Calculated maximum zone-centre phonon frequency without LO shift, minimum optical phonon frequency, volume per atom and density of crystals that contain tungsten

What follows are 9 crystals that contain tungsten with their maximum zone-centre phonon frequency without LO shift, minimum optical phonon frequency, volume per atom and density. Every value comes from our own PET-OMat-S calculations in UPET 0.3.1.

| crystal | structure | max. phonon at Γ, no LO shift (cm⁻¹) | min. optical phonon at Γ (cm⁻¹) | volume per atom (Å³) | density (g/cm³) |
|---|---|---|---|---|---|
| WGe | WC type | 278.1 | 182 | 15.931 | 13.37 |
| WMo2 | P-3m1 | 232.6 | 175 | 15.918 | 13.07 |
| ZrWS8 | P422 | 398.1 | 127 | 19.029 | 4.64 |
| TiTaCo9W | P3m1 | 279.2 | 100 | 11.674 | 11.18 |
| NbAl6W | Cmmm | 403.5 | 96 | 15.573 | 5.85 |
| PdWGe2 | P2_1 | 253.8 | 87 | 15.820 | 11.43 |
| NiWMo | P3m1 | 220.8 | 43 | 14.577 | 12.85 |
| Zr2WC | P6_3/mmc | 580.5 | -32 | 16.459 | 9.54 |
| WGe2O6 | C222 | 1031.7 | -314 | 20.495 | 3.83 |

Where the maximum zone-centre phonon frequency without LO shift is higher, the density is usually lower. An exception to watch for is WGe. Its maximum zone-centre phonon frequency without LO shift of 278.1 cm⁻¹ is above the 220.8 cm⁻¹ of NiWMo, and still its density (13.37 g/cm³) is higher than that of NiWMo (12.85 g/cm³). Zr2WC and ZrWS8 are another exception: Zr2WC has the higher maximum zone-centre phonon frequency without LO shift (580.5 cm⁻¹ against 398.1 cm⁻¹), yet its density is higher (9.54 g/cm³ against 4.64 g/cm³). The maximum zone-centre phonon frequency without LO shift ranges from 220.8 cm⁻¹ for NiWMo up to 1031.7 cm⁻¹ for WGe2O6.

A negative number in this phonon table stands for an imaginary frequency. When one appears, the structure is not stable in this form.